Using Quantum ESPRESSO with vdW-DF3-opt2, the maximum zone-centre phonon frequency without LO shift, minimum optical phonon frequency, Debye temperature and elastic constant C44 of 6 crystals of three elements were calculated, and they are listed in the following table.

| crystal | max. phonon at Γ, no LO shift (cm⁻¹) | min. optical phonon at Γ (cm⁻¹) | elastic Debye temperature (K) | C44 (GPa) |
|---|---|---|---|---|
| InNiSb (half-Heusler) | 153.01 | 137.10 | 249 | 28.2 |
| InNi2Cu (P4/mmm) | 244.04 | 120.02 | 376 | 97.1 |
| La3MgO (Pm-3m) | 336.17 | 77.04 | 269 | 32.7 |
| PtIrSi (half-Heusler) | 357.24 | 183.37 | 328 | 60.0 |
| GaInS3 (P6_3/mmc) | 360.96 | −137.85 | 291 | 35.0 |
| Y3MgO (Pm-3m) | 368.90 | 125.27 | 385 | 53.2 |

The highest elastic constant C44 belongs to InNi2Cu, at 97.1 GPa, while InNiSb has the lowest, at 28.2 GPa. Crystals with a higher Debye temperature mostly have a higher elastic constant C44 as well. Y3MgO and InNi2Cu break the pattern. The Debye temperature is 385 K for Y3MgO and 376 K for InNi2Cu, yet the elastic constant C44 of Y3MgO, 53.2 GPa, is lower than the 97.1 GPa of InNi2Cu.

In the phonon table, negative frequencies stand for imaginary frequencies. They show that the structure is not stable in this form.